Calculations with r2SCAN in VASP 6.6.1 were carried out for 11 crystals of space group I-4m2 that contain arsenic. The resulting band gap and formation energy are summarized in the table. Unlike the other quantities, the mean atomic mass was not calculated but derived from the formula.

```
crystal     band gap (eV)  mean atomic mass (u)  formation energy (eV/atom)
GaIn2Sb2As           0.00                   103                       -0.27
In5As4N              0.00                    89                       -0.22
In2BSbAs2            0.00                    85                        0.14
In3AsP2              0.69                    80                       -0.37
GaIn2As2N            0.00                    77                       -0.18
AlSb2As2N            0.00                    72                        0.27
Ga3AsP2              1.75                    58                       -0.49
Al4GaAs3P2           1.82                    46                       -0.62
Al3AsP2              1.83                    36                       -0.70
AlB2AsP2             0.91                    31                       -0.26
B7As2N5              0.45                    21                       -0.39
```

An inverse relation between formation energy and band gap is seen: the crystals with a higher formation energy mostly show a smaller band gap. The tendency does not hold for AlB2AsP2 and B7As2N5. With a formation energy of -0.26 eV/atom, AlB2AsP2 exceeds B7As2N5 (-0.39 eV/atom), but its band gap, 0.91 eV, is larger than that of B7As2N5, 0.45 eV.